The substitution energy and distance to the site's neighbours listed here for 17 selenium-doped crystals are calculated values (SevenNet-l3i5, SevenNet).

\begin{tabular}{lrrrr}
\hline
crystal & crystal structure & defect & substitution energy (eV) & mean distance to neighbours (Å) \\
\hline
LiNbO2 & P6\_3/mmc & Se-doped, cell of 32 atoms & 4.75 & 2.55 \\
ZnO & rock salt & Se-doped, cell of 54 atoms & 3.82 & 2.39 \\
Y3BiO3 & C2/m & Se-doped, cell of 28 atoms & 3.14 & 2.79 \\
La6In2CO & P4/mmm & Se-doped, cell of 40 atoms & 2.95 & 2.89 \\
CsCl & CsCl type & Se-doped, cell of 32 atoms & 2.87 & 3.72 \\
Sc4In3N7 & C2/m & Se-doped, cell of 28 atoms & 2.01 & 2.57 \\
MgGeAs2 & I-42d & Se-doped, cell of 32 atoms & 1.41 & 2.60 \\
MgZn2Cd2S5 & R3m & Se-doped, cell of 40 atoms & 0.39 & 2.53 \\
ZnS & wurtzite & Se-doped, cell of 36 atoms & 0.27 & 2.46 \\
HfIN & – & Se-doped, sheet, cell of 24 atoms & 0.21 & 3.31 \\
CdS2 & Pa-3 & Se-doped, cell of 24 atoms & 0.03 & 2.25 \\
AlInSbP & R3m & Se-doped, cell of 28 atoms & -0.15 & 2.73 \\
PbTe & rock salt & Se-doped, cell of 32 atoms & -0.22 & 3.19 \\
Ga2TeS2 & I4\_1md & Se-doped, cell of 30 atoms & -0.34 & 2.40 \\
GaAs & Pa-3 & Se-doped, cell of 32 atoms & -0.57 & 2.60 \\
WTe2 & – & Se-doped, sheet, cell of 36 atoms & -0.95 & 2.56 \\
GaInP2 & C2/m & Se-doped, cell of 36 atoms & -1.69 & 2.86 \\
\hline
\end{tabular}

No pattern connecting distance to the site's neighbours and substitution energy emerges from this table. The largest distance to the site's neighbours belongs to Se-doped CsCl, at 3.72 Å, and the smallest distance to the site's neighbours to Se-doped CdS2, at 2.25 Å. Reference for defect energies: neutral defects, atoms exchanged with the pure elements.